Here are the mean nearest-neighbour distance, estimated Vickers hardness and minimum optical phonon frequency of 9 crystals that contain nitrogen. None of these values is taken from experiment: each comes from my own PET-OMAD-S calculation in UPET.

\begin{tabular}{lrrrr}
\hline
crystal & structure & mean nearest-neighbour distance (Å) & estimated Vickers hardness (GPa) & min. optical phonon at Γ (cm⁻¹) \\
\hline
AlIn6N7 & I-4m2 & 2.11 & 8.34 & 59.9 \\
Al2PN & P-4m2 & 2.06 & 9.98 & 211.6 \\
Al6AsPN4 & P3m1 & 2.00 & 5.71 & 49.1 \\
Al2GaPN2 & P3m1 & 1.99 & 9.75 & 126.8 \\
AlGa2In3N6 & Cm & 1.98 & 11.41 & 82.7 \\
Al2Ga3InN6 & Cm & 1.93 & 14.11 & 94.7 \\
AlN & P4\_2/mnm & 1.87 & 13.89 & 137.5 \\
Si2SnN4 & P2\_1/m & 1.77 & 9.41 & 92.5 \\
B4AsPN2 & P-42m & 1.75 & 24.35 & 273.6 \\
\hline
\end{tabular}

In this table B4AsPN2 has the highest estimated Vickers hardness, 24.35 GPa, and Al6AsPN4 the lowest, 5.71 GPa. Crystals with a higher estimated Vickers hardness mostly have a higher minimum optical phonon frequency as well. Not every pair follows this. For Al2Ga3InN6 the estimated Vickers hardness is 14.11 GPa and for Al2PN it is 9.98 GPa, so Al2Ga3InN6 has the higher estimated Vickers hardness, yet the minimum optical phonon frequency of Al2Ga3InN6, 94.7 cm⁻¹, is lower than that of Al2PN, 211.6 cm⁻¹.